Values of band gap and volume per atom calculated for crystals of space group I4/mcm

The 7 crystals of space group I4/mcm in the table were treated with revPBE in SIESTA, and their band gap and volume per atom are given as calculated. Densities from revPBE are usually slightly too low, as its volumes are slightly larger than measured.

```
crystal  band gap (eV)  volume per atom (Å³)
Na2Hg             0.00                 29.02
Na2Au             0.00                 26.93
Na2Zn             0.00                 27.85
PdPbF4            0.77                 17.03
SrPdF4            0.95                 16.45
BaPdF4            1.14                 18.70
SrTiO3            1.78                 12.45
```

Na2Hg has the largest volume per atom in the table, at 29.02 Å³, and SrTiO3 the smallest, at 12.45 Å³. Crystals with a larger band gap tend to have a smaller volume per atom.

BaPdF4 is an exception: its band gap is larger than that of PdPbF4 (1.14 eV against 0.77 eV), yet its volume per atom is larger (18.70 Å³ against 17.03 Å³). The 3 crystals that contain sodium have a mean volume per atom of 27.93 Å³, the others one of 16.16 Å³.